## Computed band gaps across crystals that contain oxygen

For 19 crystals that contain oxygen I computed the band gaps with PBE+D3(BJ) in SIESTA 5.4.2, and the results are collected in the table below. Before these calculations, all structures had been relaxed with PBE. The mean atomic mass in the table is not a calculated result but follows directly from the formula.

| crystal | structure | mean atomic mass (u) | band gap (eV) |
|---|---|---|---|
| SiO2 | P4_12_12 | 20 | 5.761 |
| K4I2O | I4/mmm | 61 | 1.318 |
| Si2GeO6 | C2 | 25 | 4.474 |
| Na2BiSbO6 | R3 | 47 | 1.457 |
| BaCaLuAsO6 | F-43m | 52 | 2.926 |
| BaCaLuAsO6 | P4_2/mmc | 52 | 2.949 |
| AlGaIn2O6 | R3 | 42 | 1.914 |
| Zn2SiO4 | I-42d | 32 | 2.746 |
| Sr4P2O | I4/mmm | 61 | 1.277 |
| MgZn2O3 | Cmc2_1 | 34 | 1.521 |
| Sr4Sb2O | I4/mmm | 87 | 1.148 |
| MgZn4O5 | R-3m | 37 | 1.339 |
| Ba2In2O5 | Ima2 | 65 | 0.969 |
| MgZn3O4 | Amm2 | 36 | 1.457 |
| MgZnO2 | Pmn2_1 | 30 | 1.927 |
| BaCaLuAsO6 | P4/nmm | 52 | 2.958 |
| SiGeO4 | P2_1 | 27 | 4.377 |
| Al2GaInO6 | Cm | 33 | 2.580 |
| GeO2 | P3_221 | 35 | 3.118 |

Crystals with a higher mean atomic mass tend to have a smaller band gap, though the trend is not strict. The trend breaks for BaCaLuAsO6 (P4/nmm) relative to MgZn2O3, where a higher mean atomic mass (52 u rather than 34 u) comes with a band gap that is larger, namely 2.958 eV rather than 1.521 eV. Looking at the band gap, the extremes are SiO2 at 5.761 eV and Ba2In2O5 at 0.969 eV.